We ran PBE calculations in VASP 6.6.1 on 11 crystals of space group Ima2 that contain nitrogen, and the table shows the resulting volume per atom and lattice parameter b.

| crystal | volume per atom (Å³) | b (Å) |
|---|---|---|
| GaInN2 | 13.9 | 6.811 |
| YAlN2 | 14.4 | 6.943 |
| GaAlN2 | 11.2 | 6.326 |
| BaCeNCl3 | 26.3 | 6.837 |
| Ta2NbCN2 | 11.8 | 9.093 |
| MgGeN2 | 13.8 | 7.520 |
| Nb2WCN2 | 10.8 | 8.857 |
| B2PN | 8.9 | 5.886 |
| MgSnN2 | 17.4 | 8.291 |
| GeSnN2 | 14.4 | 7.811 |
| MgSiN2 | 12.0 | 7.111 |

The volume per atom ranges from 8.9 Å³ for B2PN up to 26.3 Å³ for BaCeNCl3. No clear trend links the lattice parameter b to the volume per atom in the data shown here. Although the lattice parameter b of GaInN2 (6.811 Å) is almost equal to that of BaCeNCl3 (6.837 Å), the two crystals differ markedly in volume per atom: 13.9 Å³ against 26.3 Å³. The series MgSiN2 12.0 Å³, MgGeN2 13.8 Å³, MgSnN2 17.4 Å³ replaces one element by the next heavier one in its group, and the volume per atom increases each time. Because PBE usually gives slightly larger volumes than measured, the densities it yields are usually slightly too low.